### Computed volume per atom, density and formation energy for a set of crystals that contain silicon

Calculated values (PBE, CP2K 2026.2) of the volume per atom, density and formation energy are tabulated for 11 crystals that contain silicon. Mean atomic masses are taken from the formulas, not from the calculations.

```
crystal	structure	volume per atom (Å³)	mean atomic mass (u)	density (g/cm³)	formation energy (eV/atom)
SrSiN2	P2_1/c	14.24	35.9	4.2	-1.21
Si2Ge7Sn	Imm2	24.39	68.3	4.7	0.05
ZrSiGe2	Amm2	21.16	66.1	5.2	-0.08
SiSnC2	P6_3mc	13.41	42.7	5.3	0.47
ZrNiSi2	Pmn2_1	14.50	51.5	5.9	-0.64
CoPtRu2Si8	R3m	14.84	56.7	6.3	-0.31
NbSiAs	P4/nmm	16.39	65.3	6.6	-0.60
TaNbSi4	F222	14.83	64.4	7.2	-0.47
HfNbSiGe	Pmm2	17.50	93.0	8.8	-0.37
Ni3PtSi2Pb2	Pm	16.84	105.2	10.4	-0.20
WSiGe	Cmmm	14.58	94.9	10.8	-0.08
```

- The density and the mean atomic mass tend to increase together.
- CoPtRu2Si8 and Si2Ge7Sn run against this. CoPtRu2Si8 has the higher density (6.3 g/cm³ against 4.7 g/cm³), but its mean atomic mass, 56.7 u, is lower than the 68.3 u of Si2Ge7Sn.
- The lower density of Si2Ge7Sn compared with CoPtRu2Si8, despite its heavier atoms, follows from the volume per atom, which is 24.39 Å³ for Si2Ge7Sn against 14.84 Å³ for CoPtRu2Si8. Density being mean atomic mass divided by volume per atom, this explains it.
- The density ranges from 4.2 g/cm³ for SrSiN2 to 10.8 g/cm³ for WSiGe.